The mean nearest-neighbour distance and band gap given below for 6 films that contain bromine come from calculations with LDA in GPAW.

```
crystal,crystal structure,film,mean nearest-neighbour distance (Å),band gap (eV)
LiBr(001),rock salt,8.1 Å,2.61,4.863
CsPbBr3(100),I4/mcm,4.0 Å,2.98,1.693
Zn2AsBr(11-20),R3m,4.1 Å,2.34,2.318
TiBrCl(100),P4/nmm,4.4 Å,2.50,0.000
Y3C2Br(11-20),P-3m1,5.4 Å,2.41,0.000
Ge2Sn2Br(0001),–,"14 Å, H-capped, Br at the surface",2.49,0.000
```

Sorting the crystals by mean nearest-neighbour distance gives no clear ordering of the band gap.